The table below lists the Poisson's ratio, elastic constant C44 and lattice parameter a of 7 crystals of space group I-4m2 that contain silver, as calculated with PET-MAD-S 1.6 in UPET.

| crystal | Poisson's ratio | C44 (GPa) | a (Å) |
|---|---|---|---|
| In2AgBiSe2 | 0.3648 | 14.42 | 4.458 |
| LaGa3Ag | 0.2884 | 43.72 | 4.354 |
| InCuAg2 | 0.4078 | 41.19 | 4.156 |
| AlCuAg2 | 0.3991 | 48.45 | 3.908 |
| TiGaAgRu | 0.3697 | 69.45 | 3.768 |
| TiAlAgRu | 0.3833 | 68.57 | 3.745 |
| TiCuAgRu | 0.3720 | 87.05 | 3.630 |

A larger lattice parameter a is usually accompanied by a lower elastic constant C44 in this table. An exception is LaGa3Ag compared with InCuAg2. Its lattice parameter a is larger: 4.354 Å versus 4.156 Å. Its elastic constant C44 is higher: 43.72 GPa versus 41.19 GPa.